# The density and volume per atom of crystals of space group P-3m1 that contain antimony

We look at the density and volume per atom of 19 crystals of space group P-3m1 that contain antimony. The numbers are calculated, not measured. The method is PBEsol, and the program is SIESTA.

| crystal | density (g/cm³) | volume per atom (Å³) |
|---|---|---|
| BaMg2Sb2 | 4.5 | 31.9 |
| SrCd2Sb2 | 6.2 | 29.7 |
| AlIn2Sb3 | 6.5 | 26.3 |
| In2AuSb3 | 8.3 | 26.3 |
| SrZn2Sb2 | 5.8 | 26.2 |
| NaLi2LaSb2 | 4.8 | 24.0 |
| CaMn2Sb2 | 5.4 | 24.3 |
| GaIn2Sb3 | 7.0 | 26.4 |
| CaMg2Sb2 | 3.9 | 27.9 |
| CaZn2Sb2 | 5.6 | 24.7 |
| Mg3Sb2 | 4.0 | 26.2 |
| BaCd2Sb2 | 6.4 | 31.5 |
| Sr2NbSbTe6 | 5.5 | 34.6 |
| SrMg2Sb2 | 4.2 | 29.9 |
| Ba2TiSbS6 | 4.4 | 23.9 |
| Zn2CdSb2 | 7.0 | 22.9 |
| Rb2CuSbCl6 | 3.6 | 26.2 |
| CaCd2Sb2 | 6.1 | 27.6 |
| Ni4Bi3Sb | 11.0 | 18.6 |

There is no clear tendency linking the density to the volume per atom here. Recall the basic relation. Density is mass per atom over volume per atom. For u and Å³, the factor 1.6605 yields g/cm³. The series CaCd2Sb2 27.6 Å³, SrCd2Sb2 29.7 Å³, BaCd2Sb2 31.5 Å³ replaces one element by the next one down its group. The volume per atom goes up every time. Consider the 4 crystals that contain strontium. Their volume per atom averages 30.1 Å³. For all other crystals, the average is 25.9 Å³.